# Longitudinal speed of sound and Young's modulus for a set of crystals with the rock-salt structure that contain sulfur

The longitudinal speed of sound and Young's modulus of 13 crystals with the rock-salt structure that contain sulfur were calculated with UPET at the PET-OMAD-S level and are collected in the table.

```
crystal  longitudinal speed of sound (km/s)  Young's modulus (GPa)
MgS                                    7.30                    130
ScS                                    6.98                    148
CaS                                    6.55                     99
NiS                                    5.99                    120
ZrS                                    5.75                    124
YS                                     5.52                    107
ZnS                                    5.47                    124
LaS                                    4.95                     80
CdS                                    4.53                     93
SnS                                    4.25                     66
BaS                                    4.17                     61
LuS                                    4.16                     86
PbS                                    3.35                     65
```

At the top end, ScS reaches a Young's modulus of 148 GPa, and at the bottom end BaS has 61 GPa. In most cases a crystal with a higher Young's modulus also has a higher longitudinal speed of sound. The tendency does not hold for ZnS against CaS: the Young's modulus is higher for ZnS (124 GPa against 99 GPa), whereas its longitudinal speed of sound is lower (5.47 km/s against 6.55 km/s). The series ScS 148 GPa, YS 107 GPa, LaS 80 GPa changes one element down a group, and the Young's modulus decreases each time.